## Calculated Fermi velocity and mean nearest-neighbour distance of crystals of space group P4/mmm

PBE calculations in CP2K gave the Fermi velocity and mean nearest-neighbour distance listed here for 10 crystals of space group P4/mmm.

| crystal | mean Fermi velocity (×10⁵ m/s) | mean nearest-neighbour distance (Å) |
|---|---|---|
| VMoC2 | 5.23 | 2.14 |
| ZrHfB2 | 6.47 | 2.43 |
| NiRuSi2 | 4.55 | 2.48 |
| ZrMoCN | 5.78 | 2.22 |
| ZrTaSi2 | 4.62 | 2.62 |
| NbGaNi2 | 4.27 | 2.56 |
| FePd | 4.44 | 2.70 |
| LiInS | 6.30 | 2.57 |
| Ga2SbP | 7.97 | 2.76 |
| ZrHfAsC | 7.38 | 2.55 |

The largest mean nearest-neighbour distance belongs to Ga2SbP (2.76 Å), the smallest to VMoC2 (2.14 Å). Here mean nearest-neighbour distance and Fermi velocity vary without a clear connection. With mean nearest-neighbour distance 2.56 Å for NbGaNi2 and 2.55 Å for ZrHfAsC, the two are close, yet their Fermi velocities differ clearly: 4.27 ×10⁵ m/s against 7.38 ×10⁵ m/s.